# Distance to the site's neighbours and change in volume per atom: calculated values for point defects in crystals that contain molybdenum

For 8 point defects in crystals that contain molybdenum, the distance to the site's neighbours and change in volume per atom were calculated with PBEsol in Quantum ESPRESSO 7.5. The results are listed in the table below.

```json
[
  {"crystal": "Li2ZrMoO6", "crystal structure": "R3", "defect": "V-doped, cell of 40 atoms", "mean distance to neighbours (Å)": 1.90, "change in volume (%)": -1.54},
  {"crystal": "Sr2NiMoO6", "crystal structure": "I4/m", "defect": "Cu-doped, cell of 40 atoms", "mean distance to neighbours (Å)": 2.04, "change in volume (%)": 0.35},
  {"crystal": "NbCrMo2N4", "crystal structure": "P-6m2", "defect": "Fe-doped, cell of 32 atoms", "mean distance to neighbours (Å)": 2.10, "change in volume (%)": 0.80},
  {"crystal": "TaW2MoN4", "crystal structure": "Amm2", "defect": "25% C", "mean distance to neighbours (Å)": 2.19, "change in volume (%)": 0.55},
  {"crystal": "NiMo", "crystal structure": "P4/mmm", "defect": "25% W, +1.6% biaxial strain in the (001) plane", "mean distance to neighbours (Å)": 2.63, "change in volume (%)": 0.14},
  {"crystal": "TaMo", "crystal structure": "CsCl type", "defect": "Nb-doped, cell of 32 atoms", "mean distance to neighbours (Å)": 2.77, "change in volume (%)": 0.01},
  {"crystal": "TaW3Mo2", "crystal structure": "Cm", "defect": "25% Zr", "mean distance to neighbours (Å)": 2.77, "change in volume (%)": 0.63},
  {"crystal": "HfMo2", "crystal structure": "cubic Laves", "defect": "Ti-doped, cell of 24 atoms", "mean distance to neighbours (Å)": 3.12, "change in volume (%)": -0.75}
]
```

Fe-doped NbCrMo2N4 has the largest change in volume per atom in the table (0.80 %). The smallest change in volume per atom is found for V-doped Li2ZrMoO6 (-1.54 %). Here the distance to the site's neighbours and the change in volume per atom do not vary together in any recognizable way.